### Results for crystals of space group P2_1: maximum zone-centre phonon frequency without LO shift, volume per atom, minimum direct gap and electronic permittivity

We calculated maximum zone-centre phonon frequency without LO shift, volume per atom, minimum direct gap and electronic permittivity for 7 crystals of space group P2_1. The runs used PBE in VASP. Results are in the table.

| crystal | max. phonon at Γ, no LO shift (cm⁻¹) | volume per atom (Å³) | minimum direct gap (eV) | electronic relative permittivity |
|---|---|---|---|---|
| Al2GaAsN2 | 639 | 14.2 | 2.007 | 7.99 |
| LuNbO4 | 742 | 11.8 | 2.996 | 5.56 |
| ZrGeO4 | 732 | 11.0 | 3.015 | 5.21 |
| TiSiN2O | 928 | 14.4 | 2.441 | 4.81 |
| ZrSiN2O | 931 | 16.1 | 3.243 | 4.24 |
| CsSbH2O4 | 2390 | 18.6 | 2.838 | 2.65 |
| CsPH2O4 | 2737 | 15.5 | 5.190 | 2.33 |

Sorting by volume per atom roughly sorts by maximum zone-centre phonon frequency without LO shift too. A larger volume per atom mostly means a higher maximum zone-centre phonon frequency without LO shift. An exception: Al2GaAsN2 has a larger volume per atom than LuNbO4 (14.2 Å³, 11.8 Å³), but a lower maximum zone-centre phonon frequency without LO shift (639 cm⁻¹, 742 cm⁻¹). The volume per atom ranges from 11.0 Å³ for ZrGeO4 to 18.6 Å³ for CsSbH2O4. These calculations do not show whether all of these crystals can be made. Some exist only on paper.